On the basal-plane product of resistivity and mean free path and Poisson's ratio of crystals of three elements

Below are basal-plane product of resistivity and mean free path and Poisson's ratio of 6 crystals of three elements, all computed with PBEsol using GPAW 26.7.0.

| crystal | structure | basal-plane product of resistivity and mean free path (×10⁻¹⁶ Ω m²) | Poisson's ratio |
|---|---|---|---|
| TaSiC2 | R3m | 16.901 | 0.3089 |
| TaSiC2 | P3m1 | 14.536 | 0.2941 |
| Nb2RuMo | P4/mmm | 14.451 | 0.3227 |
| AlCo2W | P4/mmm | 12.034 | 0.2561 |
| TiWN | P3m1 | 10.417 | 0.2775 |
| Ti2AlRu | P4/mmm | 9.637 | 0.3508 |

Values of Poisson's ratio run from 0.2561 (AlCo2W) up to 0.3508 (Ti2AlRu). Sorting by the basal-plane product of resistivity and mean free path gives no clear trend in the Poisson's ratio.